The table holds the mean nearest-neighbour distance, lattice parameter c and density of 7 crystals of space group R-3c that contain oxygen. All values are my own calculations with MACE-MPA-0+D3(BJ), run in MACE 0.3.16.

```
crystal  mean nearest-neighbour distance (Å)    c (Å)  density (g/cm³)
K6Br4O                                  2.86  15.8078            2.668
Sc2O3                                   2.06  14.2718            3.913
MgGeO3                                  1.80  14.4167            4.367
NaNO3                                   1.50  16.7058            2.233
ScGaO3                                  1.98  12.8826            5.193
TaCuO3                                  2.01  14.1492            8.685
MgSiO3                                  1.69  14.6147            3.148
```

In this set the lattice parameter c is smallest for ScGaO3 (12.8826 Å) and largest for NaNO3 (16.7058 Å). On the whole, the density is lower where the lattice parameter c is larger. An exception I find is MgGeO3, whose lattice parameter c (14.4167 Å) is larger than that of Sc2O3 (14.2718 Å) while its density (4.367 g/cm³) is higher than that of Sc2O3 (3.913 g/cm³). Sc2O3 and TaCuO3 have nearly the same lattice parameter c (14.2718 Å and 14.1492 Å), but clearly different values of density: 3.913 g/cm³ and 8.685 g/cm³.